Change in volume per atom, density of states near the Fermi level and distance to the site's neighbours of cadmium-doped crystals that contain antimony

For 6 cadmium-doped crystals that contain antimony, I calculated change in volume per atom, density of states near the Fermi level and distance to the site's neighbours with r2SCAN in the unnamed code, and the table collects them.

```
crystal      crystal structure                      defect  change in volume (%)  DOS within 0.4 eV of the Fermi level (states/eV per atom)  mean distance to neighbours (Å)
Ga4In2Sb3P3               Pmm2  Cd-doped, cell of 24 atoms                -1.083                                                       0.09                             2.71
ScGaInSb3                 I4mm  Cd-doped, cell of 30 atoms                -0.473                                                       0.43                             3.01
Ba2SrPt3Sb3                R32  Cd-doped, cell of 36 atoms                -0.269                                                       0.50                             2.72
Pt2Bi3Sb                   R-3  Cd-doped, cell of 24 atoms                 0.363                                                       0.38                             2.88
GaInSbN                    R3m  Cd-doped, cell of 28 atoms                 0.607                                                       0.21                             2.16
Ga4SbAs2N                 Pmm2  Cd-doped, cell of 32 atoms                 0.921                                                       0.07                             2.44
```

There is a tendency for density of states near the Fermi level and distance to the site's neighbours to rise together: where the density of states near the Fermi level is higher, the distance to the site's neighbours is usually larger too. Not every crystal follows the trend. For Cd-doped Ba2SrPt3Sb3 the density of states near the Fermi level is 0.50 states/eV per atom, higher than the 0.43 states/eV per atom of Cd-doped ScGaInSb3, and still its distance to the site's neighbours (2.72 Å) is smaller than that of Cd-doped ScGaInSb3 (3.01 Å). The highest density of states near the Fermi level in the table belongs to Cd-doped Ba2SrPt3Sb3 at 0.50 states/eV per atom, and the lowest to Cd-doped Ga4SbAs2N at 0.07 states/eV per atom.